Formation energy, maximum zone-centre phonon frequency without LO shift and bulk modulus computed for crystals that contain niobium

Listed below are 10 crystals that contain niobium with their formation energy, maximum zone-centre phonon frequency without LO shift and bulk modulus, as calculated with SevenNet-0 in SevenNet.

| crystal | formation energy (eV/atom) | max. phonon at Γ, no LO shift (cm⁻¹) | bulk modulus (GPa) |
|---|---|---|---|
| NbNF (Pmn2_1) | -1.658 | 694.10 | 128.58 |
| Nb2VW3 (Cmmm) | -0.162 | 222.25 | 248.75 |
| ZrTi2NbO8 (P-1) | -2.968 | 639.91 | 196.22 |
| ZrNb2O6 (Immm) | -2.635 | 520.83 | 203.96 |
| HfNbIr2O8 (C2/m) | -1.891 | 673.70 | 205.87 |
| NbCr2C3 (P-3m1) | -0.094 | 600.87 | 305.58 |
| TiNbN2 (P-6m2) | -1.310 | 597.92 | 319.92 |
| TiNbCr2C2 (P4mm) | -0.491 | 724.91 | 266.84 |
| Hf4NbC5 (R-3m) | -0.923 | 649.66 | 262.33 |
| NbAsO4 (Cmmm) | -1.767 | 521.95 | 129.32 |

The highest maximum zone-centre phonon frequency without LO shift was calculated for TiNbCr2C2, at 724.91 cm⁻¹, and the lowest maximum zone-centre phonon frequency without LO shift for Nb2VW3, at 222.25 cm⁻¹. In these data, the bulk modulus did not follow the maximum zone-centre phonon frequency without LO shift in any recognisable way.